### Calculated volume per atom, Grüneisen parameter, entropy at 298 K and linear thermal expansion coefficient at 300 K of crystals of three elements

Calculations with PBEsol, performed in Quantum ESPRESSO, provide the volume per atom, Grüneisen parameter, entropy at 298 K and linear thermal expansion coefficient at 300 K of the 11 crystals of three elements shown below.

```
crystal            volume per atom (Å³)  Grüneisen parameter at 300 K  entropy at 298 K (J/(K·mol of atoms))  linear thermal expansion at 300 K (×10⁻⁶/K)
TiAlPd2 (Heusler)                  14.8                          2.37                                   37.0                                         12.1
Cs2RbCl3 (P-3m1)                   32.3                          2.33                                   50.3                                         52.0
HfZnAu2 (Heusler)                  17.1                          2.32                                   47.8                                         11.6
Cu6AuPt (Fm-3m)                    12.5                          2.20                                   34.2                                         12.2
ZnBe2Cu3 (P-3m1)                   10.5                          1.93                                   27.5                                         14.8
Sr3PbO (Pm-3m)                     26.8                          1.53                                   40.9                                         16.3
CaCd2As2 (P-3m1)                   23.5                          1.50                                   40.1                                         15.3
Li2AlPt (F-43m)                    13.4                          1.49                                   25.0                                         14.3
KYO2 (R-3m)                        15.7                          1.42                                   23.8                                         12.4
BaNaP (P-62m)                      27.6                          1.39                                   37.9                                         18.3
BAsO4 (I-4)                        11.6                          0.44                                   13.5                                          6.2
```

Across the table, the volume per atom is usually larger where the entropy at 298 K is higher. Against this tendency, the volume per atom of HfZnAu2 is smaller than that of BaNaP, 17.1 Å³ as opposed to 27.6 Å³, even though HfZnAu2 has the higher entropy at 298 K of the two (47.8 J/(K·mol of atoms) as opposed to 37.9 J/(K·mol of atoms)). Among these crystals, Cs2RbCl3 shows the largest volume per atom (32.3 Å³), while ZnBe2Cu3 shows the smallest (10.5 Å³).